Computed density of states near the Fermi level and distance to the site's neighbours of point defects in crystals that contain silver

The table below lists the density of states near the Fermi level and distance to the site's neighbours of 8 point defects in crystals that contain silver, all calculated with PBE in VASP.

| crystal | crystal structure | defect | DOS within 0.4 eV of the Fermi level (states/eV per atom) | mean distance to neighbours (Å) |
|---|---|---|---|---|
| Ag2Au | CdI2 type | 25% In | 0.30 | 3.0375 |
| KAgMo2C2 | P-6m2 | Cu-doped, cell of 24 atoms | 0.66 | 3.0347 |
| Ag | C2/m | 6.25% Pt | 0.28 | 2.9034 |
| Al2CuAg | R3m | 11.1% Au | 0.32 | 2.8421 |
| AgPt3 | Cu3Au type | Au-doped, cell of 32 atoms | 0.92 | 2.8316 |
| AlCu2Ag | P2/m | 25% Au | 0.29 | 2.7291 |
| AlNiCuAg | F-43m | Ge-doped, cell of 32 atoms | 0.41 | 2.5885 |
| CsAgF3 | I4/mcm | 4.17% Cl | 0.23 | 2.3821 |

Among the crystals listed, Au-doped AgPt3 has the highest density of states near the Fermi level, at 0.92 states/eV per atom, while CsAgF3 with 4.17% Cl has the lowest, at 0.23 states/eV per atom. No clear relation between the density of states near the Fermi level and the distance to the site's neighbours is apparent in this table.